### The band gaps of crystals that contain oxygen

I used GPAW with MS2 to calculate the band gaps for 11 crystals that contain oxygen. The table gives the values I obtained. The atomic positions and cell shapes come from a relaxation that I had done before with PBEsol. Unlike the other columns, the mean atomic mass comes from the formula and not from the calculations.

```json
[
  {"crystal": "PbGeO3", "structure": "cubic perovskite", "mean atomic mass (u)": 65.6, "band gap (eV)": 0.000},
  {"crystal": "Ce2YO3", "structure": "P-3m1", "mean atomic mass (u)": 69.5, "band gap (eV)": 0.000},
  {"crystal": "Sr2CoTeO6", "structure": "I4/m", "mean atomic mass (u)": 45.8, "band gap (eV)": 0.000},
  {"crystal": "SrSn2O3", "structure": "P2_1/m", "mean atomic mass (u)": 62.2, "band gap (eV)": 1.128},
  {"crystal": "SrO", "structure": "P6_3/mmc", "mean atomic mass (u)": 51.8, "band gap (eV)": 2.885},
  {"crystal": "NaTaO3", "structure": "R3c", "mean atomic mass (u)": 50.4, "band gap (eV)": 2.948},
  {"crystal": "SiGeO4", "structure": "I4_1md", "mean atomic mass (u)": 27.5, "band gap (eV)": 3.452},
  {"crystal": "TiO2", "structure": "P3_221", "mean atomic mass (u)": 26.6, "band gap (eV)": 3.898},
  {"crystal": "SrZrO3", "structure": "I4/mcm", "mean atomic mass (u)": 45.4, "band gap (eV)": 4.085},
  {"crystal": "ZrSiO4", "structure": "I4_1/a", "mean atomic mass (u)": 30.6, "band gap (eV)": 4.674},
  {"crystal": "SiO2", "structure": "Pna2_1", "mean atomic mass (u)": 20.0, "band gap (eV)": 6.125}
]
```

When I compared the mean atomic mass with the band gap, a higher mean atomic mass was most of the time linked to a smaller band gap. For SrSn2O3 and Sr2CoTeO6, the relation is reversed. The mean atomic mass of SrSn2O3 is higher (62.2 u against 45.8 u), but its band gap is larger (1.128 eV against 0.000 eV). A further exception in my data is SrZrO3 compared with SiGeO4. Although the mean atomic mass of SrZrO3 is higher (45.4 u, against 27.5 u for SiGeO4), its band gap is larger, at 4.085 eV compared with 3.452 eV.